## Table of distance to the site's neighbours, change in volume per atom and maximum gap near the Fermi level for point defects in crystals that contain cadmium

This section reports calculated values of the distance to the site's neighbours, change in volume per atom and maximum gap near the Fermi level for 9 point defects in crystals that contain cadmium. All calculations were carried out in VASP 6.6.1 at the PBEsol level.

```
crystal	crystal structure	defect	mean distance to neighbours (Å)	change in volume (%)	max. gap near the Fermi level (eV)
MgZnCdO3	Cm	Cl-doped, cell of 24 atoms	2.500	5.993	0.631
Mg3CdF8	Cmcm	Li-doped, cell of 24 atoms	2.070	-0.137	5.250
CdSnO3	C2/m	Zn-doped, cell of 30 atoms	1.990	-1.263	0.823
Cd3Te2Se	I-4m2	11.1% Cl	2.814	0.657	0.449
Be3CdSeS3	P3m1	Sb-doped, cell of 32 atoms	2.358	1.658	0.337
Be3CdO4	Pm	In-doped, cell of 32 atoms	2.176	1.127	1.311
Cd4Se3S	P3m1	Te-doped, cell of 32 atoms	2.758	1.265	0.460
CdTe	zinc blende	6.25% Si	2.536	-1.874	0.517
Be3CdSe3S	R3m	N-doped, cell of 32 atoms	1.658	-3.257	2.321
```

As a rule, though not without exceptions, a larger maximum gap near the Fermi level is accompanied by a smaller distance to the site's neighbours. Against this tendency, Te-doped Cd4Se3S has a larger maximum gap near the Fermi level than Sb-doped Be3CdSeS3 (0.460 eV and 0.337 eV) but a larger distance to the site's neighbours (2.758 Å and 2.358 Å).